### Results for crystals of space group P3m1: elastic constant C13, volume per atom and elastic constant C33

Calculations with MACE-MPA-0 in MACE 0.3.16 were made for 7 crystals of space group P3m1, and the elastic constant C13, volume per atom and elastic constant C33 obtained from them are listed below.

| crystal | C13 (GPa) | volume per atom (Å³) | C33 (GPa) |
|---|---|---|---|
| MnMoAsP | 129.26 | 14.21 | 289.94 |
| Fe2CoNi | 91.87 | 11.62 | 319.18 |
| Hf2Si3C5 | 91.49 | 12.69 | 348.94 |
| V4GeSnC4 | 87.15 | 13.39 | 169.18 |
| ScInO3 | 78.51 | 12.21 | 167.11 |
| Al3Ga3As4N2 | 57.57 | 18.95 | 149.29 |
| Al3Sb2As | 35.10 | 27.56 | 105.36 |

The highest elastic constant C33 in the table was that of Hf2Si3C5, 348.94 GPa, and the lowest was that of Al3Sb2As, 105.36 GPa. As a tendency, the elastic constant C33 increased along with the elastic constant C13 across the table. One exception was MnMoAsP: its elastic constant C13 was higher than that of Hf2Si3C5 (129.26 GPa against 91.49 GPa), yet its elastic constant C33, 289.94 GPa, was lower than the 348.94 GPa of Hf2Si3C5.